**Crystals of space group Imma: band gaps on the k-point mesh**

The table contains 9 crystals of space group Imma together with their band gaps on the k-point mesh, which were calculated with r2SCAN in VASP 6.6.1. Before these calculations, all structures had been relaxed with PBE+U. Zero stands for any gap under 0.1 eV. No calculation was needed for the mean atomic mass, as it was obtained from the formula of each crystal.

```
crystal     gap on the k-point mesh (eV)  mean atomic mass (u)
Li2VZnF7                            0.93                  23.9
Na2AlNiF7                           3.51                  24.1
KCoCuF5                             0.00                  32.1
CrFe2O4                             0.00                  32.5
CrCo3Ge2O8                          0.00                  35.9
KCdNiF6                             1.41                  36.0
TiMnCdO4                            0.23                  39.9
LiCoPtO4                            1.80                  46.4
YMn2BiO7                            0.81                  47.3
```

The mean atomic mass and the band gap on the k-point mesh did not appear to be related in any clear way. CrCo3Ge2O8 (35.9 u) and KCdNiF6 (36.0 u) were nearly matched in mean atomic mass, but not in band gap on the k-point mesh, where CrCo3Ge2O8 had 0.00 eV and KCdNiF6 had 1.41 eV.